Here are 7 crystals that contain titanium. The columns show density, maximum atomic spin moment and mean nearest-neighbour distance. These are calculated values. The method is r2SCAN, and the program is the unnamed code.

| crystal | density (g/cm³) | max. spin moment of an atom (μB) | mean nearest-neighbour distance (Å) |
|---|---|---|---|
| Ti5VO10 (Amm2) | 4.046 | 1.8 | 1.926 |
| TiNi4GeO8 (F-43m) | 5.672 | 1.6 | 1.876 |
| TiRuO4 (Cmmm) | 5.570 | 1.1 | 1.962 |
| Ba2TiRuO6 (P4/mmm) | 6.785 | 1.1 | 2.145 |
| Ti3Ta (Fm-3m) | 7.736 | 1.0 | 2.828 |
| TiVP4O14 (P1) | 2.892 | 0.8 | 1.562 |
| ScTiO3 (R-3c) | 4.338 | 0.6 | 2.015 |

Compare the density with the mean nearest-neighbour distance. Crystals with a higher density mostly have a larger mean nearest-neighbour distance too. This is a tendency, not a rule. TiNi4GeO8 and ScTiO3 break this trend. TiNi4GeO8 has the higher density of the two, 5.672 g/cm³ against 4.338 g/cm³. Yet its mean nearest-neighbour distance is smaller: 1.876 Å against 2.015 Å.